Calculated transverse speed of sound and volume per atom for 11 crystals of space group P-3m1 follow. Method: EAM, program: LAMMPS 22 Jul 2025.

```
crystal   transverse speed of sound (km/s)  volume per atom (Å³)
CoNi2                                2.954                  11.0
Fe2Ni9Pt                             2.641                  11.1
Fe2Co3Pt                             2.615                  11.4
Fe3Co2Ni                             2.667                  11.4
Co2NiCu3                             2.619                  11.4
Fe3Co2Pt                             2.633                  11.5
Fe8Ni3Cu                             2.167                  11.5
Fe3Co2Pd                             2.623                  11.9
NiCu2Ag                              1.810                  13.4
AuMo2                                2.455                  16.5
AlAg                                 2.000                  17.1
```

As a rule, the transverse speed of sound is lower in crystals whose volume per atom is larger. Fe3Co2Pt and Fe2Co3Pt break the pattern. Volume per atom: 11.5 Å³ for Fe3Co2Pt, 11.4 Å³ for Fe2Co3Pt. Transverse speed of sound: 2.633 km/s for Fe3Co2Pt, 2.615 km/s for Fe2Co3Pt, so the transverse speed of sound of Fe3Co2Pt is higher. No monotonic trend in transverse speed of sound down the group: Fe3Co2Ni 2.667 km/s, Fe3Co2Pd 2.623 km/s, Fe3Co2Pt 2.633 km/s. For the 6 crystals that contain cobalt, the mean transverse speed of sound comes to 2.685 km/s. The other crystals give 2.215 km/s. At the top of the transverse speed of sound range is CoNi2 with 2.954 km/s. At the bottom is NiCu2Ag with 1.810 km/s.